This table collects 8 crystals that contain oxygen together with their effective electron mass and minimum direct gap. The values come from calculations with r2SCAN, run in GPAW. Unlike the other columns, the mean atomic mass is not calculated from the crystal structure but from the formula alone.

| crystal | electron mass (mₑ) | minimum direct gap (eV) | mean atomic mass (u) |
|---|---|---|---|
| Cu2O (Pn-3m) | 0.9 | 0.770 | 48 |
| Au2PbO4 (I4_1/a) | 1.1 | 1.084 | 95 |
| AgNbO3 (R-3) | 1.8 | 2.727 | 50 |
| Hf3TiO8 (P-4m2) | 1.4 | 2.750 | 59 |
| Na3Ta2NbB2O12 (Amm2) | 0.7 | 2.851 | 37 |
| TiTeH2O6 (R-3) | 1.3 | 2.974 | 27 |
| Na6SbAsO8 (P23) | 0.5 | 3.333 | 29 |
| Al4CdO7 (C2/c) | 0.4 | 3.796 | 28 |

Of all the crystals in the table, Al4CdO7 has the largest minimum direct gap, 3.796 eV, and Cu2O has the smallest, 0.770 eV. As a general tendency, the mean atomic mass is lower where the minimum direct gap is larger. The trend is not followed by Hf3TiO8 and Cu2O. The minimum direct gap of Hf3TiO8 is larger (2.750 eV, against 0.770 eV for Cu2O), while the mean atomic mass of Hf3TiO8, at 59 u, is higher than the 48 u of Cu2O.